Work function, density of states near the Fermi level and surface energy across films that contain aluminium

The table lists the work function, density of states near the Fermi level and surface energy of 14 films that contain aluminium, calculated with r2SCAN in the unnamed plane-wave code.

```
crystal         crystal structure    film  work function (eV)  DOS within 0.2 eV of the Fermi level (states/eV per atom)  surface energy (J/m²)
AlCuAg(100)                  Imm2   7.6 Å                4.16                                                        0.2                    1.4
MgAl5(010)                   C2/m   8.8 Å                3.67                                                        0.4                    1.0
Al2Pt(100)                 I4/mcm  15.2 Å                4.20                                                        0.4                    1.5
AlAu2(001)                 I4/mmm   4.4 Å                4.68                                                        0.4                    1.2
Al3Ni2Au3(110)               P4mm  11.5 Å                4.68                                                        0.4                    1.0
Al2Au(111)           antifluorite  13.9 Å                4.36                                                        0.4                    1.2
Al3NiRu(100)                 I4mm   6.1 Å                3.97                                                        0.5                    2.5
TaAl3(100)                 I4/mmm   7.7 Å                4.37                                                        0.5                    2.2
Al2CoIr(110)              Heusler   8.3 Å                5.02                                                        0.6                    2.2
Ta2AlC(11-20)            P6_3/mmc   7.7 Å                3.79                                                        0.6                    3.0
ThAlRh(10-10)               P-62m  18.4 Å                2.84                                                        0.6                    1.5
Y2AlRe2Sb(010)               Amm2   6.3 Å                3.81                                                        0.6                    1.8
Al2CoNi(001)                 P2_1  18.3 Å                4.50                                                        0.7                    2.7
TiAlCu2(110)                 P4mm   6.2 Å                4.42                                                        0.7                    1.7
```

Where the density of states near the Fermi level is higher, the surface energy is mostly higher as well. Compare TiAlCu2(110) and Al3NiRu(100): the density of states near the Fermi level is 0.7 states/eV per atom against 0.5 states/eV per atom, the surface energy 1.7 J/m² against 2.5 J/m², so TiAlCu2(110) combines a higher density of states near the Fermi level with a surface energy that is lower. Averaged over the 3 crystals that contain gold, the surface energy is 1.1 J/m². The remaining crystals average 2.0 J/m².